Here we collect 13 crystals of space group R3m together with their elastic constant C11, transverse speed of sound and maximum zone-centre phonon frequency without LO shift. Every value was calculated with GFN1-xTB, using tblite 0.8.0.

| crystal | C11 (GPa) | transverse speed of sound (km/s) | max. phonon at Γ, no LO shift (cm⁻¹) |
|---|---|---|---|
| B2PN | 412.34 | 7.4 | 953.26 |
| AlB4As4N | 315.47 | 4.5 | 828.05 |
| Si3Sn | 117.56 | 3.1 | 457.89 |
| AlGa4As4N | 106.35 | 2.4 | 434.00 |
| Al3In2As3P2 | 94.92 | 1.9 | 423.67 |
| Al4GaAs4P | 113.32 | 2.8 | 419.19 |
| Al3Ga2As4P | 111.58 | 2.8 | 407.33 |
| Al2In3As3P2 | 92.52 | 2.0 | 394.12 |
| Al4GaAs5 | 108.79 | 2.6 | 366.39 |
| GaIn6P7 | 106.76 | 2.4 | 361.78 |
| In5AsP4 | 99.54 | 2.2 | 349.21 |
| AlGa4SbAs4 | 93.98 | 2.3 | 323.41 |
| Ga2AsP | 113.79 | 2.8 | 303.29 |

The transverse speed of sound is highest for B2PN, at 7.4 km/s, and lowest for Al3In2As3P2, at 1.9 km/s. There is a tendency for the elastic constant C11 and the transverse speed of sound to rise together: crystals with a higher elastic constant C11 usually have a higher transverse speed of sound. One exception: Al3In2As3P2 has a higher elastic constant C11 than Al2In3As3P2 (94.92 GPa against 92.52 GPa), while its transverse speed of sound is lower (1.9 km/s against 2.0 km/s). If we take the 3 crystals that contain nitrogen, their transverse speed of sound averages 4.8 km/s. For the rest of the table the average is 2.5 km/s.

Keep in mind that such calculations cannot show whether every one of these crystals can be made, and some are known only on paper.